### Comparing density of states near the Fermi level and defect formation energy across point defects in crystals that contain antimony

Here we have calculated the density of states near the Fermi level and defect formation energy for 9 point defects in crystals that contain antimony, using r2SCAN as the method and GPAW as the program, and collected the results in a table.

| crystal | crystal structure | defect | DOS within 0.4 eV of the Fermi level (states/eV per atom) | defect formation energy (eV) |
|---|---|---|---|---|
| GeSb2Te4 | R-3m | Sb vacancy, cell of 27 atoms | 0.457 | 0.4 |
| Li3Sb | Cu3Au type | Li vacancy (site 1 of 2), cell of 31 atoms | 0.404 | 1.1 |
| GaSb | I-4m2 | Sb vacancy, cell of 31 atoms | 0.394 | 1.2 |
| AlInSbAs | R3m | Al vacancy, cell of 27 atoms | 0.352 | 0.9 |
| MnPtSb | half-Heusler | Pt vacancy, cell of 23 atoms | 0.329 | 2.0 |
| PtSb2 | Pa-3 | Sb-on-Pt antisite, cell of 24 atoms | 0.241 | 1.5 |
| Ga2InBi2Sb | P3m1 | Bi-on-In antisite, cell of 24 atoms | 0.139 | 1.4 |
| Al4Bi2SbP | P3m1 | P vacancy, cell of 31 atoms | 0.138 | 3.5 |
| Al3SbPN | Cm | P interstitial, cell of 37 atoms | 0.114 | 1.5 |

If we sort the table by density of states near the Fermi level, the Sb vacancy in GeSb2Te4 comes out on top with 0.457 states/eV per atom, and the P interstitial in Al3SbPN sits at the bottom with 0.114 states/eV per atom. There is a clear inverse trend between the density of states near the Fermi level and the defect formation energy. On the whole, the crystals with a higher density of states near the Fermi level show a lower defect formation energy. Not every pair follows the trend, however. The Pt vacancy in MnPtSb has a higher density of states near the Fermi level than the Bi-on-In antisite in Ga2InBi2Sb, with 0.329 states/eV per atom compared with 0.139 states/eV per atom, but its defect formation energy of 2.0 eV is higher than the 1.4 eV of the Bi-on-In antisite in Ga2InBi2Sb. The mean density of states near the Fermi level is 0.201 states/eV per atom for the 3 crystals that contain aluminium and 0.327 states/eV per atom for the crystals that remain. A similar density of states near the Fermi level does not guarantee a similar defect formation energy, as the Bi-on-In antisite in Ga2InBi2Sb and the P vacancy in Al4Bi2SbP show. With 0.139 states/eV per atom and 0.138 states/eV per atom, their density of states near the Fermi level hardly differs, but the defect formation energy is 1.4 eV and 3.5 eV respectively. The defect energies shown are for neutral defects, with atoms exchanged with the pure elements.